Computed minimum direct gap, volume per atom and lattice parameter c across crystals of space group I-42d that contain tellurium

All 7 crystals of space group I-42d that contain tellurium in the table were run with r2SCAN+SOC in the unnamed code, and the columns give minimum direct gap, volume per atom and lattice parameter c.

| crystal | minimum direct gap (eV) | volume per atom (Å³) | c (Å) |
|---|---|---|---|
| ZnBeTe2 | 2.20 | 25.4 | 11.6895 |
| AlAgTe2 | 1.53 | 30.7 | 12.1051 |
| InCuTe2 | 0.24 | 30.3 | 12.4883 |
| ScCuTe2 | 1.27 | 30.4 | 12.4927 |
| YCuTe2 | 1.42 | 33.2 | 12.8257 |
| AgInTe2 | 0.36 | 34.1 | 12.8424 |
| MgHgTe2 | 1.01 | 34.4 | 13.0762 |

In general, a larger lattice parameter c comes with a larger volume per atom in this table. Not every crystal follows the trend. For InCuTe2 the lattice parameter c is 12.4883 Å, larger than the 12.1051 Å of AlAgTe2, and still its volume per atom (30.3 Å³) is smaller than that of AlAgTe2 (30.7 Å³). MgHgTe2 has the largest lattice parameter c here (13.0762 Å), and ZnBeTe2 the smallest (11.6895 Å).